The Young's modulus, elastic constant C13 and minimum direct gap shown here for 11 crystals that contain selenium come from LDA calculations run in CP2K.

```
crystal   structure  Young's modulus (GPa)  C13 (GPa)  minimum direct gap (eV)
AsPTe2Se        R3m                     70      24.80                    0.423
GeBi2Se4        R3m                     42      23.00                    0.436
ZnCdTeSe       P3m1                     55      35.51                    0.627
Cd3SeS2       I-4m2                     48      54.68                    0.648
Mo4Te7Se       P3m1                     80      14.15                    0.653
GaInSeS      P6_3mc                     47      12.82                    0.735
ScSbSe3         R3m                     68      21.17                    0.760
SnSeS         P-3m1                     59      21.19                    0.887
Ga2SeS        P-3m1                     52      11.26                    1.126
SiSe2        P3_221                     32      11.56                    1.495
KInSe2       I4/mcm                     41      11.80                    1.706
```

- In most cases, the crystals with a larger minimum direct gap show a lower elastic constant C13.
- Cd3SeS2 doesn't follow this tendency: its minimum direct gap is larger than that of AsPTe2Se (0.648 eV against 0.423 eV), yet its elastic constant C13 is higher (54.68 GPa against 24.80 GPa).
- SnSeS and Mo4Te7Se also go against the trend. SnSeS has the larger minimum direct gap (0.887 eV against 0.653 eV), yet its elastic constant C13 is higher (21.19 GPa against 14.15 GPa).
- Cd3SeS2 and Mo4Te7Se have nearly the same minimum direct gap (0.648 eV and 0.653 eV), but clearly different values of elastic constant C13: 54.68 GPa and 14.15 GPa.
- At 1.706 eV, the minimum direct gap of KInSe2 is the largest minimum direct gap here. The smallest minimum direct gap is that of AsPTe2Se, at 0.423 eV.